Table of shear modulus, density and bulk modulus for crystals that contain germanium

For 8 crystals that contain germanium, the shear modulus, density and bulk modulus were calculated with PBE using GPAW and are given below.

| crystal | structure | shear modulus (GPa) | density (g/cm³) | bulk modulus (GPa) |
|---|---|---|---|---|
| Ta2NbGe6 | C222 | 107.8 | 10.022 | 150.18 |
| Ni3Ge | Cu3Au type | 87.3 | 9.023 | 193.47 |
| Si7Ge | P-4m2 | 60.5 | 2.675 | 85.41 |
| SiGe | Pmm2 | 55.2 | 3.785 | 75.01 |
| Si5GeSn2 | Pm | 46.1 | 3.843 | 67.47 |
| Mg2Ge | antifluorite | 41.6 | 3.042 | 50.17 |
| Cu3Ge | Cu3Au type | 40.2 | 8.407 | 123.82 |
| PtGe | CsCl type | 8.9 | 13.704 | 141.24 |

Among the crystals listed, PtGe has the highest density, at 13.704 g/cm³, and Si7Ge the lowest, at 2.675 g/cm³. As a rule, crystals whose bulk modulus is higher also have a higher density.

The tendency is not followed by Ni3Ge and PtGe. Although the bulk modulus of Ni3Ge is higher (193.47 GPa against 141.24 GPa), its density is lower than that of PtGe (9.023 g/cm³ against 13.704 g/cm³). Likewise, Si7Ge is found to have a higher bulk modulus than Si5GeSn2, 85.41 GPa as opposed to 67.47 GPa, while its density is nevertheless lower, with 2.675 g/cm³ for Si7Ge and 3.843 g/cm³ for Si5GeSn2. The mean density is 3.434 g/cm³ among the 3 crystals that contain silicon and 8.840 g/cm³ among the others.

The volumes given by PBE tend to exceed measured values slightly. As a result, densities come out slightly too low.